Calculated values of effective hole mass and effective electron mass for sheets that contain tungsten

For 16 sheets that contain tungsten, the effective hole mass and effective electron mass were calculated with PBE+D3(BJ) using VASP. The results are tabulated below.

| crystal | form | hole mass (mₑ) | electron mass (mₑ) |
|---|---|---|---|
| WTeS | 3 layers | 0.463 | 0.685 |
| WTeSe | 3 layers | 0.674 | 0.511 |
| WMoS4 | single layer | 0.497 | 0.427 |
| WMo2S6 | single layer | 0.537 | 0.429 |
| W2MoSe3S3 | single layer | 0.503 | 0.468 |
| W4S3O5 | single layer | 1.182 | 0.387 |
| WPBr | single layer | 0.643 | 1.402 |
| WMoTeSe3 | single layer | 0.595 | 0.538 |
| W2MoS6 | single layer | 0.478 | 0.382 |
| WSeS | 4 layers | 0.642 | 0.544 |
| WSe2 | 4 layers | 0.788 | 0.494 |
| W3Se2S4 | 2 layers | 0.949 | 0.645 |
| W2TeSe3 | 2 layers | 0.451 | 0.614 |
| WMo3S8 | single layer | 0.535 | 0.470 |
| W3MoTeS7 | 2 layers | 1.203 | 0.474 |
| WMoSe4 | 4 layers | 0.865 | 0.729 |

Sorting by the effective hole mass did not bring the effective electron mass into any clear order here. The largest effective hole mass in the table belonged to W3MoTeS7 (1.203 mₑ), the smallest to W2TeSe3 (0.451 mₑ).